## Table of maximum atomic spin moment and gap between filled and empty levels, point defects in crystals that contain zirconium

All values below are calculated results, not measurements: maximum atomic spin moment and gap between filled and empty levels of 11 point defects in crystals that contain zirconium, obtained with LDA using VASP. All calculations use structures relaxed previously with PBEsol.

| crystal | crystal structure | defect | max. spin moment of an atom (μB) | gap between filled and empty levels (eV) |
|---|---|---|---|---|
| ZrHfO4 | P-4m2 | Hf vacancy, cell of 23 atoms | 0.5 | 0.000 |
| ZrGePb2O6 | I4mm | 8.33% N | 0.5 | 0.000 |
| ZrHfSi2O8 | I-4m2 | Si vacancy (site 1 of 2), cell of 35 atoms | 0.7 | 0.000 |
| Ba2ZrTiO6 | P4mm | As-doped, cell of 40 atoms | 0.3 | 0.000 |
| ZrSi3Ge2N8 | Pm | N vacancy (site 1 of 8), cell of 41 atoms | 0.2 | 0.015 |
| ZrHf3O8 | P-4m2 | Hf vacancy (site 2 of 2), cell of 47 atoms | 0.5 | 0.025 |
| ZrO2 | Ccce | Bi-doped, +2% biaxial strain in the (110) plane, cell of 24 atoms | 0.2 | 0.075 |
| ZrHfN2Cl2 | – | Hf vacancy, sheet, cell of 23 atoms | 0.3 | 0.094 |
| ZrTi3O8 | C222 | In-doped, cell of 36 atoms | 0.4 | 0.155 |
| Zr3GeO8 | I-42m | Nb-doped, cell of 24 atoms | 0.8 | 0.287 |
| ZrHfSiGeO8 | I-4 | Nb-doped, cell of 48 atoms | 0.7 | 0.656 |

In this set, gap between filled and empty levels does not follow maximum atomic spin moment in any clear way. Splitting the table, the 4 crystals that contain germanium average 0.239 eV in gap between filled and empty levels, against 0.050 eV for all others.